This table covers 14 crystals that contain nitrogen. Listed are band gaps, calculated at the r2SCAN level with GPAW. Geometries come from an earlier relaxation with PBEsol. Unlike the other columns, mean atomic mass follows from the formula alone.

```
crystal      structure  band gap (eV)  mean atomic mass (u)
Si3Ge3N8            R3           3.67                    30
AlNO4           P3_121           6.37                    17
GaAlN2            R-3m           2.99                    31
AlGa3P2N2         Cmm2           0.00                    41
YScAlInN4         Pmm2           1.71                    41
Ga3P2N            P3m1           0.00                    48
Si3N4             P31c           5.34                    20
AlGaIn4N6           Cm           0.62                    53
Y2GaBN4             Pm           2.15                    39
YInN2             R-3m           2.21                    58
NaLi2AgH8N4         C2           2.64                    13
Li2CN2          I4/mmm           4.07                    11
Hg2SiGeN4         P3m1           0.00                    70
AlGa2N3           P3m1           2.97                    35
```

Band gap generally runs against mean atomic mass: crystals whose mean atomic mass is higher mostly have a smaller band gap. YInN2 and AlGa3P2N2 run against this tendency. YInN2 has the higher mean atomic mass, 58 u against 41 u, yet its band gap is larger: 2.21 eV against 0.00 eV. The 6 entries that contain gallium have an average band gap of 1.46 eV, compared with 3.25 eV for all other entries.